The table lists the defect formation energy and density of states near the Fermi level of 11 point defects in crystals that contain aluminium, all calculated with r2SCAN+rVV10 in the unnamed code.

| crystal | crystal structure | defect | defect formation energy (eV) | DOS within 0.4 eV of the Fermi level (states/eV per atom) |
|---|---|---|---|---|
| Sc2AlSi2 | P4/mbm | Si-on-Sc antisite, cell of 30 atoms | 4.1 | 0.37 |
| TiAl6Mo | C2/m | Al vacancy (next to 8 Al, 2 Mo and 2 Ti), cell of 23 atoms | 2.0 | 0.36 |
| TiNbAl6 | C2/m | Al vacancy (next to 8 Al, 1 Nb and 3 Ti), cell of 23 atoms | 3.0 | 0.45 |
| Al5Co4Pt | P4/mmm | Co-on-Al antisite (site 3 of 3), cell of 40 atoms | 1.4 | 0.36 |
| Al5Mo | R-3c | Al vacancy (next to 9 Al and 3 Mo), cell of 47 atoms | 1.4 | 0.19 |
| AlFe3 | Fm-3m | Fe vacancy (next to 8 Fe), cell of 31 atoms | 1.4 | 0.68 |
| Al2NiRu | Heusler | Ru-on-Ni antisite, cell of 32 atoms | -0.7 | 0.25 |
| Al5NiCu | R3m | Ni-on-Cu antisite, cell of 28 atoms | -0.6 | 0.37 |
| Al4CoIr2 | R-3m | Al vacancy (11-fold site), cell of 27 atoms | 3.9 | 0.53 |
| TiAl2NiCu4 | Pmmm | Ni-on-Al antisite (next to 2 Al, 8 Cu and 2 Ti), cell of 32 atoms | 0.0 | 0.58 |
| TiV3Al2C2 | P3m1 | Al-on-Ti antisite, cell of 32 atoms | 1.7 | 0.47 |

- Of the crystals in the table, the Si-on-Sc antisite in Sc2AlSi2 has the highest defect formation energy, at 4.1 eV, while the Ru-on-Ni antisite in Al2NiRu has the lowest, at -0.7 eV.
- Knowing the defect formation energy of one of these crystals tells us little about its density of states near the Fermi level.
- If we separate the 3 crystals that contain nickel from the rest, their mean defect formation energy is -0.4 eV, compared with 2.4 eV for the rest.